Shear modulus, elastic constant C33 and transverse speed of sound of crystals of space group I4mm, computed values

Listed here are 9 crystals of space group I4mm together with their shear modulus, elastic constant C33 and transverse speed of sound, which were computed with PET-OMat-S using UPET.

| crystal | shear modulus (GPa) | C33 (GPa) | transverse speed of sound (km/s) |
|---|---|---|---|
| Cu2AuPdSn2 | 23.85 | 127.10 | 1.5 |
| TiCu2AgW | 45.88 | 168.45 | 2.1 |
| Ni6SbSe2 | 39.35 | 174.60 | 2.2 |
| Fe2Ni2Pt | 86.02 | 262.83 | 2.7 |
| CoW2Si3Ge3 | 71.99 | 374.20 | 2.7 |
| HfW2Si3Ge3 | 111.01 | 338.26 | 3.3 |
| NbW2Si3Ge3 | 131.04 | 391.40 | 3.7 |
| TiCoNiSi6 | 69.87 | 213.99 | 4.0 |
| Ti2VC2N | 177.25 | 509.77 | 5.8 |

The shear modulus and the elastic constant C33 tend to rise together: where the shear modulus is higher, the elastic constant C33 is mostly higher too. This is not without exceptions. TiCu2AgW, whose shear modulus of 45.88 GPa is higher than that of Ni6SbSe2 (39.35 GPa), has an elastic constant C33 of 168.45 GPa, which is lower than the 174.60 GPa of Ni6SbSe2. The shear modulus is highest for Ti2VC2N, at 177.25 GPa, and lowest for Cu2AuPdSn2, at 23.85 GPa.